Below are the mean nearest-neighbour distance and density of 11 crystals of space group P6_3/mmc. The values come from PBEsol calculations done in Quantum ESPRESSO, not from measurement. Keep in mind that the mean atomic mass comes from the formula alone, not from the calculations.

```
crystal   mean nearest-neighbour distance (Å)  mean atomic mass (u)  density (g/cm³)
Zr4Al3C6                                2.161                    40            5.459
Ti2CS                                   2.224                    35            4.804
HfNb4C3                                 2.302                    73            9.085
CuSe                                    2.342                    71            6.120
Nb2SnC                                  2.379                    79            8.455
LiSe                                    2.577                    43            3.809
LaZnNi2                                 2.601                    80            8.495
CaAuAs                                  2.757                   104            7.925
BaAgP                                   2.835                    92            6.074
HfCd2                                   2.887                   134           11.081
K2LiAs                                  3.090                    40            2.307
```

Of all entries, HfCd2 has the highest density (11.081 g/cm³), while K2LiAs has the lowest (2.307 g/cm³). The density and the mean atomic mass broadly follow each other in this table: where one is higher, the other is mostly higher.

Compare HfNb4C3 and CaAuAs: HfNb4C3 has a higher density, 9.085 g/cm³ against 7.925 g/cm³, and still its mean atomic mass of 73 u is lower than the 104 u of CaAuAs. CaAuAs is less dense than HfNb4C3 even though its atoms are heavier. The reason is that they take up more room, with a volume per atom of 21.79 Å³ against 13.39 Å³, and density is the mean atomic mass divided by the volume per atom.